### Results for crystals that contain selenium: bulk modulus, longitudinal speed of sound, elastic constant C13 and elastic constant C44

Below are the bulk modulus, longitudinal speed of sound, elastic constant C13 and elastic constant C44 of 16 crystals that contain selenium, all calculated with PBEsol in the unnamed code.

| crystal | structure | bulk modulus (GPa) | longitudinal speed of sound (km/s) | C13 (GPa) | C44 (GPa) |
|---|---|---|---|---|---|
| AlGaSe3 | R-3 | 76.5 | 4.583 | 44.1 | 19.51 |
| ZnAlPSe | R3m | 75.7 | 5.639 | 42.5 | 32.66 |
| Sn2TeSe | R-3m | 51.1 | 3.790 | 39.0 | 50.53 |
| Zn2Hg2TeSe2S | P3m1 | 54.0 | 3.389 | 37.8 | 15.72 |
| SrMnSeO6 | P312 | 116.0 | 6.357 | 60.4 | 46.13 |
| Nb4Se3S | P-6m2 | 161.3 | 5.981 | 118.1 | 122.79 |
| Tl3SbSe3 | R3m | 22.9 | 2.090 | 18.9 | 8.70 |
| Hg4TeSe3 | P3m1 | 48.0 | 2.866 | 33.8 | 11.42 |
| Cd3Hg2SeS4 | I-4m2 | 59.0 | 3.628 | 53.0 | 24.01 |
| Zn2Cd4SeS5 | P3m1 | 62.9 | 4.292 | 44.6 | 16.60 |
| Zn3Hg2SeS4 | R3m | 66.3 | 4.025 | 46.3 | 20.46 |
| K3NaSe2O8 | P-3m1 | 30.5 | 4.122 | 12.6 | 14.63 |
| Mg2SiGeSe6 | R3 | 64.0 | 4.557 | 37.7 | 22.58 |
| Zn3Be2SeS4 | I-4m2 | 82.3 | 5.922 | 64.2 | 55.52 |
| MgPb2SeS2 | P-3m1 | 62.3 | 3.908 | 47.8 | 44.29 |
| Zn3Cd3Se2S4 | P3m1 | 63.9 | 4.347 | 43.7 | 18.47 |

In terms of bulk modulus, the range runs from 22.9 GPa for Tl3SbSe3 up to 161.3 GPa for Nb4Se3S. Crystals with a higher bulk modulus mostly have a higher longitudinal speed of sound as well, though not in every case. Against this, Cd3Hg2SeS4 has a higher bulk modulus than K3NaSe2O8 (59.0 GPa against 30.5 GPa), while its longitudinal speed of sound is lower: 3.628 km/s against 4.122 km/s.